For 15 crystals of three elements, the density and volume per atom were calculated with revPBE. The calculations were run in VASP, and the results are collected in the table below. Mean atomic masses are taken from the formula of each crystal.

| crystal | structure | density (g/cm³) | volume per atom (Å³) | mean atomic mass (u) |
|---|---|---|---|---|
| BaNi2P2 | I4/mmm | 5 | 19.1 | 63 |
| GdVH3 | cubic perovskite | 7 | 10.1 | 42 |
| CsSe2N | R-3m | 5 | 25.3 | 76 |
| Li2RuN2 | P-3m1 | 5 | 9.2 | 29 |
| SrMn2P2 | P-3m1 | 5 | 18.8 | 52 |
| SrVO3 | cubic perovskite | 5 | 11.8 | 37 |
| LuNiC2 | Amm2 | 9 | 11.9 | 64 |
| NaBe2Se2 | P-6m2 | 3 | 19.3 | 40 |
| TaSbSe | P4/mmm | 8 | 25.1 | 127 |
| LaIrSi3 | I4mm | 7 | 18.5 | 83 |
| CsSnI3 | cubic perovskite | 4 | 52.1 | 126 |
| LiTaO3 | R3c | 7 | 11.1 | 47 |
| CsCaF3 | cubic perovskite | 4 | 20.3 | 46 |
| KTaO3 | cubic perovskite | 7 | 13.3 | 54 |
| CaSi2Sb2 | P-3m1 | 4 | 25.8 | 68 |

The volume per atom ranges from 9.2 Å³ for Li2RuN2 to 52.1 Å³ for CsSnI3. The volume per atom and the mean atomic mass tend to increase together. The tendency does not hold for NaBe2Se2 and LuNiC2: NaBe2Se2 has the larger volume per atom, 19.3 Å³ against 11.9 Å³, but a lower mean atomic mass, 40 u against 64 u. Among the 3 entries that contain caesium, the mean volume per atom is 32.6 Å³. Among the other entries, it is 16.2 Å³. The volume per atom hardly separates CsSe2N (25.3 Å³) from TaSbSe (25.1 Å³). The mean atomic mass does, with 76 u against 127 u.